For 8 point defects in crystals that contain hydrogen, the following table gives the maximum gap near the Fermi level, change in volume per atom and distance to the site's neighbours as calculated with r2SCAN in VASP 6.6.1.

```
crystal    crystal structure                      defect  max. gap near the Fermi level (eV)  change in volume (%)  mean distance to neighbours (Å)
CsHSO4                P2_1/c  Rb-doped, cell of 28 atoms                                6.38                  -2.7                             3.24
CsPH2O4                 P2_1                      25% Sn                                3.94                   8.1                             1.95
Mg2OsH6                Fm-3m  Na-doped, cell of 72 atoms                                3.59                   1.4                             2.39
RbH                rock salt  Na-doped, cell of 54 atoms                                3.32                  -1.8                             2.76
GaHO2                 Pmn2_1  Sn-doped, cell of 32 atoms                                3.16                   5.6                             2.17
BaH2                    Pnma  La-doped, cell of 24 atoms                                3.10                  -4.0                             2.52
ZnH8Br2N4               C2/m  Si-doped, cell of 30 atoms                                2.21                  13.9                             1.47
LiH                rock salt                     3.7% Ni                                0.88                  -1.4                             1.80
```

Of all the crystals in the table, Rb-doped CsHSO4 has the largest distance to the site's neighbours at 3.24 Å, while Si-doped ZnH8Br2N4 has the smallest distance to the site's neighbours at 1.47 Å. The change in volume per atom and the distance to the site's neighbours mostly pull in opposite directions here: a larger change in volume per atom usually comes with a smaller distance to the site's neighbours. Not all crystals follow this pattern. The change in volume per atom is larger for Sn-doped GaHO2 (5.6 %) than for LiH with 3.7% Ni (-1.4 %), whereas the distance to the site's neighbours of Sn-doped GaHO2 (2.17 Å) is larger than that of LiH with 3.7% Ni (1.80 Å).